### Calculated mean nearest-neighbour distance, formation energy, density of states near the Fermi level and density for crystals of space group Pmmn

The table lists the mean nearest-neighbour distance, formation energy, density of states near the Fermi level and density of 16 crystals of space group Pmmn, as calculated with PBEsol in VASP.

| crystal | mean nearest-neighbour distance (Å) | formation energy (eV/atom) | DOS within 0.2 eV of the Fermi level (states/eV per atom) | density (g/cm³) |
|---|---|---|---|---|
| PtSi | 2.423 | −0.6877 | 0.126 | 12.93 |
| HfTiC2 | 2.194 | −0.9266 | 0.149 | 9.36 |
| PdSi | 2.494 | −0.5912 | 0.247 | 8.03 |
| Cu3Sn | 2.598 | −0.0240 | 0.265 | 9.27 |
| Cu3Ge | 2.562 | −0.0397 | 0.274 | 8.92 |
| Ti2CN | 2.113 | −1.4705 | 0.284 | 5.27 |
| Cu3Pb | 2.549 | 0.1623 | 0.289 | 10.79 |
| AlCu3 | 2.558 | −0.2046 | 0.316 | 7.54 |
| Cu3Bi | 2.554 | 0.1372 | 0.375 | 10.57 |
| Pd3Sn | 2.773 | −0.5166 | 0.378 | 11.60 |
| Cu2SnBi | 2.626 | 0.1629 | 0.386 | 9.21 |
| ZrHfSi2 | 2.702 | −0.5886 | 0.415 | 7.77 |
| GaInAs2 | 2.541 | 0.0209 | 0.554 | 5.67 |
| ScTaCdAs | 2.604 | −0.1926 | 0.634 | 8.57 |
| ZrTi | 2.972 | 0.0759 | 1.145 | 5.88 |
| TiW | 2.621 | 0.2078 | 1.275 | 12.02 |

A tendency is seen for the density of states near the Fermi level to be higher in crystals whose mean nearest-neighbour distance is larger. This does not hold for Cu3Sn and GaInAs2. The mean nearest-neighbour distance of Cu3Sn is larger, 2.598 Å against 2.541 Å, while its density of states near the Fermi level is lower, 0.265 states/eV per atom against 0.554 states/eV per atom.